**The ionisation energy and electron affinity of sheets that contain sulfur from calculation**

The ionisation energy and electron affinity reported here for 10 sheets that contain sulfur are calculated values. I obtained them with PBE, as implemented in CP2K 2026.2, and list them in the table. All calculations start from structures that I relaxed previously with PBE+D3(BJ).

| crystal | form | ionisation energy (eV) | electron affinity (eV) |
|---|---|---|---|
| PtSeS | 2 layers | 5.0 | 4.48 |
| WS2 | 4 layers | 5.0 | 3.88 |
| WMoS4 | 4 layers | 5.2 | 4.24 |
| Hf3TiS8 | 2 layers | 6.3 | 5.66 |
| WS3 | 3 layers | 5.8 | 4.78 |
| HfS2 | 4 layers | 6.5 | 5.32 |
| Re3S4Cl | 2 layers | 6.6 | 5.17 |
| WSeS | 3 layers | 4.9 | 3.83 |
| MoS2 | 5 layers | 5.3 | 4.38 |
| Sb2S3 | 2 layers | 5.5 | 4.33 |

At 5.66 eV, the electron affinity of Hf3TiS8 is the largest in the table. The smallest electron affinity, 3.83 eV, belongs to WSeS. The ionisation energy and the electron affinity broadly go together in this table. A higher ionisation energy usually comes with a larger electron affinity. I find a departure from this tendency in Re3S4Cl and Hf3TiS8. The ionisation energy is 6.6 eV for Re3S4Cl and 6.3 eV for Hf3TiS8, so it is higher for Re3S4Cl, yet the electron affinity of Re3S4Cl, 5.17 eV, is smaller than the 5.66 eV of Hf3TiS8. A further exception is found for Sb2S3 and PtSeS: Sb2S3 has the higher ionisation energy (5.5 eV against 5.0 eV), yet its electron affinity of 4.33 eV is smaller than the 4.48 eV of PtSeS. The 4 crystals that contain tungsten have a mean electron affinity of 4.18 eV, compared with 4.89 eV for the remaining ones.